Defect formation energy, density of states near the Fermi level, outward shift of the neighbours and maximum shift of a host atom across point defects in crystals that contain titanium

The table lists the defect formation energy, density of states near the Fermi level, outward shift of the neighbours and maximum shift of a host atom of 11 point defects in crystals that contain titanium, which we calculate with PBEsol in Quantum ESPRESSO.

| crystal | crystal structure | defect | defect formation energy (eV) | DOS within 0.4 eV of the Fermi level (states/eV per atom) | mean outward shift of neighbours (Å) | max. shift of a host atom (Å) |
|---|---|---|---|---|---|---|
| ZrTiN2 | C2/m | Ti vacancy (site 2 of 2), cell of 23 atoms | 3.45 | 0.33 | 0.1 | 0.1 |
| Ti3CN2 | P-3m1 | Ti vacancy (site 1 of 3), cell of 47 atoms | 4.09 | 0.30 | 0.1 | 0.1 |
| Ti5Si3 | P6_3/mcm | Ti-on-Si antisite, cell of 32 atoms | 4.65 | 0.80 | 0.0 | 0.2 |
| Ti3Au | Pm-3n | Ti vacancy, cell of 31 atoms | 2.15 | 1.16 | 0.0 | 0.3 |
| TiSi | Cmmm | Si-on-Ti antisite, +0.8% biaxial strain in the (010) plane, cell of 32 atoms | -0.09 | 0.61 | 0.0 | 0.2 |
| TiNb2VN4 | P-3m1 | V vacancy, cell of 31 atoms | 3.06 | 0.52 | 0.1 | 0.1 |
| Ti2SiGe | Pmmm | Ti vacancy (site 2 of 2), cell of 31 atoms | 1.92 | 0.67 | -0.1 | 0.1 |
| Ti2W3CN4 | P3m1 | W-on-Ti antisite (site 1 of 2), cell of 40 atoms | 1.72 | 0.32 | 0.0 | 0.0 |
| ZrTi2N3 | I4/mmm | Zr vacancy, cell of 29 atoms | 3.67 | 0.34 | 0.1 | 0.1 |
| Ti3AlN4 | P-43m | N vacancy, cell of 31 atoms | 3.79 | 0.56 | 0.0 | 0.1 |
| Ti2CN | R-3m | N-on-C antisite, cell of 28 atoms | -2.07 | 0.32 | 0.0 | 0.0 |

The Ti vacancy in Ti3Au has the highest density of states near the Fermi level in the table (1.16 states/eV per atom), and the Ti vacancy in Ti3CN2 has the lowest density of states near the Fermi level (0.30 states/eV per atom). The density of states near the Fermi level and the maximum shift of a host atom follow a common tendency, with a higher density of states near the Fermi level generally going with a larger maximum shift of a host atom. Compared with the Ti vacancy in Ti3CN2, the W-on-Ti antisite in Ti2W3CN4 has a higher density of states near the Fermi level (0.32 states/eV per atom against 0.30 states/eV per atom) but a smaller maximum shift of a host atom (0.0 Å against 0.1 Å), contrary to the trend. The mean density of states near the Fermi level is 0.38 states/eV per atom among the 7 crystals that contain nitrogen and 0.81 states/eV per atom among the others.

All defects are neutral, and their energies refer to atoms exchanged with the pure elements.